Lattice parameter a and minimum optical phonon frequency of crystals of space group P-31m

This table gathers calculated values of the lattice parameter a and minimum optical phonon frequency for 7 crystals of space group P-31m. All of them come from PBEsol calculations run in VASP 6.6.1.

| crystal | a (Å) | min. optical phonon at Γ (cm⁻¹) |
|---|---|---|
| SrPd2O6 | 5.1607 | 119.3 |
| SnSb2O6 | 5.3293 | 79.2 |
| CdSb2O6 | 5.2794 | 111.9 |
| Al2MoO6 | 4.7659 | 255.7 |
| PbSb2O6 | 5.3344 | 76.0 |
| SrPt2O6 | 5.2593 | 120.2 |
| SrNi2O6 | 4.8159 | 90.5 |

Across the table, crystals with a larger lattice parameter a mostly have a lower minimum optical phonon frequency, although the link is not strict. A counterexample appears with SrPt2O6 and SrNi2O6: with 5.2593 Å against 4.8159 Å, SrPt2O6 has the larger lattice parameter a, and still its minimum optical phonon frequency is higher, at 120.2 cm⁻¹ compared with 90.5 cm⁻¹.

Among all entries, Al2MoO6 shows the highest minimum optical phonon frequency and PbSb2O6 the lowest minimum optical phonon frequency, with values of 255.7 cm⁻¹ and 76.0 cm⁻¹ respectively. The 3 crystals that contain antimony have a mean minimum optical phonon frequency of 89.0 cm⁻¹, while the remaining crystals average 146.4 cm⁻¹.